Each of the 7 crystals that contain chlorine in the table was calculated with PBEsol in the unnamed code, and the rows give the resulting electronic permittivity and shear modulus.

```
crystal,structure,electronic relative permittivity,shear modulus (GPa)
Ag5BrCl4,I4/mmm,5.72,8.4
K4BrCl3,R-3m,2.45,9.5
CaPbCl4,R-3m,4.02,13.0
Cs2TiBr3Cl3,R3m,3.69,6.0
Ca4BrClF6,Pm,2.62,20.6
Na2LiSc3N3Cl3,Cm,4.90,40.5
CaCl2,Pnnm,2.86,12.4
```

No crystal here exceeds Na2LiSc3N3Cl3 in shear modulus, which reaches 40.5 GPa, and none falls below Cs2TiBr3Cl3, which comes to 6.0 GPa. Between the electronic permittivity and the shear modulus, no consistent trend can be seen here. Averaged over the 4 crystals that contain bromine, the shear modulus is 11.1 GPa, and over the remaining ones it is 22.0 GPa.